The table holds minimum direct gaps for 10 crystals of space group Pmc2_1. The values come from HSE06 calculations run in VASP 6.6.1. The crystal structures were relaxed beforehand with PBEsol. The mean atomic mass is not a calculated result. It follows from the formula.

<table>
<tr><th>crystal</th><th>mean atomic mass (u)</th><th>minimum direct gap (eV)</th></tr>
<tr><td>LiTeH</td><td>45.18</td><td>2.841</td></tr>
<tr><td>AlBN2</td><td>16.45</td><td>5.993</td></tr>
<tr><td>HfTiO4</td><td>48.39</td><td>4.635</td></tr>
<tr><td>WSnO5</td><td>54.65</td><td>4.282</td></tr>
<tr><td>HfWO5</td><td>63.19</td><td>3.829</td></tr>
<tr><td>GaAlP2</td><td>39.66</td><td>2.378</td></tr>
<tr><td>GaAlN2</td><td>31.18</td><td>4.382</td></tr>
<tr><td>ScAlN2</td><td>24.99</td><td>3.372</td></tr>
<tr><td>TaVO5</td><td>44.56</td><td>3.204</td></tr>
<tr><td>KHS</td><td>24.06</td><td>4.142</td></tr>
</table>

Of all entries, AlBN2 has the largest minimum direct gap, at 5.993 eV, and GaAlP2 the smallest, at 2.378 eV. Here minimum direct gap and mean atomic mass vary without a clear connection. Mean minimum direct gap: 4.582 eV for the 3 crystals that contain nitrogen, 3.616 eV for the rest.